Results for crystals that contain rhodium: formation energy, net spin moment per atom and volume per atom

Each of the 11 crystals that contain rhodium in the table has its formation energy, net spin moment per atom and volume per atom listed, as calculated with PBE+U in VASP.

\begin{tabular}{lrrrr}
\hline
crystal & structure & formation energy (eV/atom) & net moment per atom (μB) & volume per atom (Å³) \\
\hline
CrTlRhO4 & C2/c & -1.45 & 0.0 & 14.57 \\
Sr4VRhO8 & P4/mmm & -2.69 & 0.0 & 13.91 \\
Eu2In6RhPb2 & P4/mmm & -0.36 & 0.0 & 26.73 \\
Ca3GdRh20Sb6 & R3m & -0.19 & 0.2 & 17.64 \\
Cr2Rh2O7 & Fd-3m & -1.53 & 0.4 & 10.06 \\
Mn2Rh2Bi2O9 & Pbam & -1.41 & 0.7 & 13.92 \\
Eu2Ag7Rh3 & P2/m & -0.10 & 1.2 & 20.54 \\
Eu2Rh5B4 & Fmmm & -0.58 & 1.3 & 14.32 \\
NiAgRhF6 & P4\_2nm & -1.83 & 0.2 & 13.63 \\
LiCo2Rh3O8 & R3m & -1.39 & 0.1 & 10.82 \\
Sr6Cr2Rh3O15 & R32 & -2.41 & 0.1 & 13.98 \\
\hline
\end{tabular}

In most pairs, the crystal with the higher formation energy also has the larger volume per atom. The tendency does not hold for LiCo2Rh3O8 and Sr6Cr2Rh3O15. The formation energy of LiCo2Rh3O8 is higher, at -1.39 eV/atom against -2.41 eV/atom, but its volume per atom is smaller: 10.82 Å³ against 13.98 Å³. No crystal here exceeds the formation energy of Eu2Ag7Rh3, which is -0.10 eV/atom, and none falls below that of Sr4VRhO8, which is -2.69 eV/atom.